The table lists the degree of spin polarisation near the Fermi level, net spin moment per atom and density of states near the Fermi level of 7 crystals that contain manganese, as calculated with PW91 in FLEUR. Structural relaxation was carried out in advance with PBE. The mean atomic mass given in the table is derived from the formula, not from the calculations.

```
crystal     structure  degree of spin polarisation (%)  net moment per atom (μB)  DOS within 0.2 eV of the Fermi level (states/eV per atom)  mean atomic mass (u)
MnFeO2       I4_1/amd                               48                      2.14                                                       0.69                    36
MnFe4CoNi2     P4/mmm                               45                      1.97                                                       1.26                    57
MnFeCo6        P4/mmm                               18                      1.62                                                       1.46                    58
MnFePd6        P4/mmm                               15                      1.10                                                       0.75                    94
MnFeNiCu         Pmmm                               15                      1.56                                                       0.92                    58
MnIr3N          Pm-3m                                7                      0.94                                                       0.84                   129
MnNiO2       I4_1/amd                                1                      1.55                                                       0.61                    36
```

The highest degree of spin polarisation near the Fermi level in the table is found for MnFeO2 (48 %), the lowest for MnNiO2 (1 %). Crystals with a higher degree of spin polarisation near the Fermi level tend to have a larger net spin moment per atom as well. An exception is formed by MnFePd6 and MnNiO2: the degree of spin polarisation near the Fermi level of MnFePd6 (15 %) is higher than that of MnNiO2 (1 %), yet its net spin moment per atom (1.10 μB) is smaller than that of MnNiO2 (1.55 μB).